Density of states near the Fermi level, surface energy and mean nearest-neighbour distance of films that contain niobium

Listed below are 19 films that contain niobium together with their density of states near the Fermi level, surface energy and mean nearest-neighbour distance. All values were calculated with r2SCAN using the unnamed code.

| crystal | crystal structure | film | DOS within 0.2 eV of the Fermi level (states/eV per atom) | surface energy (J/m²) | mean nearest-neighbour distance (Å) |
|---|---|---|---|---|---|
| Nb8In(100) | I4/mmm | 9.8 Å | 1.12 | 2.6 | 2.7376 |
| TaNb(010) | Cmmm | 9.3 Å | 1.27 | 2.4 | 2.7716 |
| NbMoN2(11-20) | P3m1 | 7.3 Å | 0.57 | 2.7 | 2.0939 |
| TaNb3V2C6(100) | C2/m | 9.2 Å | 0.43 | 3.1 | 2.0966 |
| Nb4O5(001) | P4_2/nmc | 9.6 Å | 0.35 | 2.1 | 2.0540 |
| Ti5Nb(010) | Cm | 5.7 Å | 1.33 | 2.1 | 2.7005 |
| TaNbRu2(110) | P4/mmm | 8.6 Å | 0.88 | 2.6 | 2.6364 |
| Ta2NbC3(001) | Immm | 4.7 Å | 0.58 | 3.7 | 2.1750 |
| TaNb2P3(11-20) | P-6m2 | 10.0 Å | 0.44 | 2.6 | 2.4937 |
| TiNbO4(100) | Cmmm | 9.9 Å | 0.37 | 1.0 | 1.9189 |
| Nb4C3(11-20) | R-3m | 6.2 Å | 0.56 | 3.3 | 2.0849 |
| NbWMo2(010) | Cmm2 | 6.8 Å | 0.92 | 3.1 | 2.7075 |
| Nb2Mo3(100) | C2/m | 19.4 Å | 0.61 | 3.1 | 2.6762 |
| ScNbB2(100) | Pmn2_1 | 4.7 Å | 0.48 | 2.5 | 2.0485 |
| NbPt8(001) | I4/mmm | 7.8 Å | 1.02 | 2.3 | 2.6919 |
| ZrTiNbN3(010) | Imm2 | 6.6 Å | 0.36 | 1.5 | 2.1220 |
| HfTaNbC3(010) | Imm2 | 11.2 Å | 0.38 | 1.7 | 2.1911 |
| HfNbO4(001) | I4_1/a | 10.4 Å | 0.54 | 1.3 | 1.9818 |
| YNbBe2Si2(11-20) | P-3m1 | 5.6 Å | 0.47 | 1.8 | 2.4024 |

For TaNb(010), a mean nearest-neighbour distance of 2.7716 Å is calculated, which is the largest in the table. The smallest mean nearest-neighbour distance is that of TiNbO4(100), 1.9189 Å. Crystals with a larger mean nearest-neighbour distance tend to have a higher density of states near the Fermi level as well. This does not hold for every pair. ZrTiNbN3(010) has a larger mean nearest-neighbour distance than HfNbO4(001) (2.1220 Å against 1.9818 Å), but a lower density of states near the Fermi level (0.36 states/eV per atom against 0.54 states/eV per atom). Nb2Mo3(100) and NbPt8(001) are almost alike in mean nearest-neighbour distance (2.6762 Å, 2.6919 Å) but clearly apart in density of states near the Fermi level (0.61 states/eV per atom, 1.02 states/eV per atom).